Crystals that contain nickel: calculated mean nearest-neighbour distances

Using VASP 6.6.1 with PBE, we computed the mean nearest-neighbour distances of 14 crystals that contain nickel, and the table reports the results. Unlike the other columns, the mean atomic mass is fixed by the formula and was not calculated.

```
crystal        structure  mean atomic mass (u)  mean nearest-neighbour distance (Å)
Ni4SiGeO8          F-43m                 33.11                               1.8296
NiB                 Cmcm                 34.75                               1.9479
MgCdNi4O8          I-4m2                 35.68                               1.9616
NiCu2O4           I4_1/a                 35.68                               1.8754
CoNi2RuSi8            Cm                 41.84                               2.3373
CoNiIrRuSi8         P2/m                 52.97                               2.3528
Al2NiAg             C2/m                 55.13                               2.5638
NiPdSi              P3m1                 64.40                               2.3425
NiPt2Si6           P-3m1                 68.60                               2.4193
YNiCu               Imma                 70.38                               2.7214
NiCu2Ag           P4/mmm                 73.41                               2.6343
Ni2PdPtIr4Si8         Cm                 88.28                               2.3933
Ni2Pt4Ge3           Amm2                123.96                               2.4723
CoNi3Pt8           Pm-3m                149.64                               2.4970
```

The mean nearest-neighbour distance ranges from 1.8296 Å for Ni4SiGeO8 to 2.7214 Å for YNiCu. As a rule, though not without exceptions, the crystals with the larger mean nearest-neighbour distances also show the higher mean atomic masses. Compared with Ni2PdPtIr4Si8, Al2NiAg has a larger mean nearest-neighbour distance (2.5638 Å versus 2.3933 Å) but a mean atomic mass that is lower (55.13 u versus 88.28 u), contrary to the general tendency.